Results for films with (11-20) faces: ionisation energy, electron affinity and minimum direct gap

This table gives the ionisation energy, electron affinity and minimum direct gap for 7 films with (11-20) faces. The values come from calculations with WC, done in PySCF 2.15.1. The geometry of each crystal was relaxed beforehand, using PBEsol.

```
crystal	crystal structure	film	ionisation energy (eV)	electron affinity (eV)	minimum direct gap (eV)
Pb2TeS(11-20)	R-3m	4.4 Å	4.75	3.332	1.6
AlInAsP(11-20)	P3m1	4.1 Å	5.65	3.661	2.1
Al2SbP(11-20)	R3m	4.1 Å	5.70	3.874	1.9
CdPbTe2(11-20)	R-3m	4.4 Å	4.87	3.880	1.4
Al2AsP(11-20)	R3m	3.9 Å	6.05	3.968	2.2
GeSnTeSe(11-20)	R3m	8.4 Å	4.65	4.055	0.7
AlP(11-20)	wurtzite	7.7 Å	5.94	4.102	1.8
```

The table shows a link between the two properties. A higher ionisation energy mostly comes with a larger minimum direct gap. AlP(11-20) and AlInAsP(11-20) go against this tendency. The ionisation energy of AlP(11-20) is higher, 5.94 eV against 5.65 eV. Yet its minimum direct gap is smaller, 1.8 eV against 2.1 eV. The minimum direct gap averages 1.2 eV over the 3 crystals that contain tellurium. Over the rest it averages 2.0 eV. The minimum direct gap ranges from 0.7 eV for GeSnTeSe(11-20) to 2.2 eV for Al2AsP(11-20).